Using CP2K, the mean nearest-neighbour distance, density of states near the Fermi level and density of the 13 crystals of two elements collected in this table were computed with LDA. The mean atomic mass is not a calculated result but follows directly from the chemical formula.

| crystal | structure | mean atomic mass (u) | mean nearest-neighbour distance (Å) | DOS within 0.2 eV of the Fermi level (states/eV per atom) | density (g/cm³) |
|---|---|---|---|---|---|
| Mg3Cd | P6_3/mmc | 46.3 | 3.0597 | 0.311 | 3.680 |
| CdTe | NiAs type | 120.0 | 3.0001 | 0.255 | 7.381 |
| HgTe | rock salt | 164.1 | 2.9894 | 0.549 | 10.200 |
| ZrTe3 | P2_1/m | 118.5 | 2.8899 | 0.347 | 7.003 |
| Zr2Si | I4/mcm | 70.2 | 2.7241 | 0.501 | 6.330 |
| Al3Co | P4/mmm | 35.0 | 2.4934 | 0.428 | 4.340 |
| NiCu | P3m1 | 61.1 | 2.4334 | 1.107 | 9.618 |
| Al3S2 | R32 | 29.0 | 2.3490 | 0.377 | 2.063 |
| NiSe | R3m | 68.8 | 2.3186 | 0.512 | 7.666 |
| Si7C | R3 | 26.1 | 2.0640 | 0.124 | 2.836 |
| MnB | Pnma | 32.9 | 1.9488 | 0.492 | 6.935 |
| GeB | Iba2 | 41.7 | 1.8942 | 0.128 | 5.489 |
| VO2 | rutile | 27.6 | 1.8907 | 0.530 | 4.895 |

At the upper end of the range of density lies HgTe with 10.200 g/cm³, and at the lower end Al3S2 with 2.063 g/cm³. Crystals with a higher mean atomic mass tend to have a higher density as well. Compared with MnB, Mg3Cd has a higher mean atomic mass (46.3 u vs. 32.9 u) and still a lower density (3.680 g/cm³ vs. 6.935 g/cm³), contrary to the trend. The lower density of Mg3Cd compared with MnB comes from the volume per atom, which is 20.90 Å³ against 7.87 Å³. This larger volume more than makes up for the heavier atoms of Mg3Cd. ZrTe3 and NiCu provide a further exception: with 118.5 u, the mean atomic mass of ZrTe3 is higher than the 61.1 u of NiCu, while the density of ZrTe3, at 7.003 g/cm³, is lower than that of NiCu (9.618 g/cm³). For ZrTe3 the mean atomic mass is higher than for NiCu, yet the density is lower. This follows from the volumes per atom, 28.10 Å³ for ZrTe3 and 10.55 Å³ for NiCu: the extra room taken up by each atom of ZrTe3 outweighs its greater mass. A mean density of 8.195 g/cm³ is found for the 3 entries that contain tellurium, while the remaining entries give 5.385 g/cm³.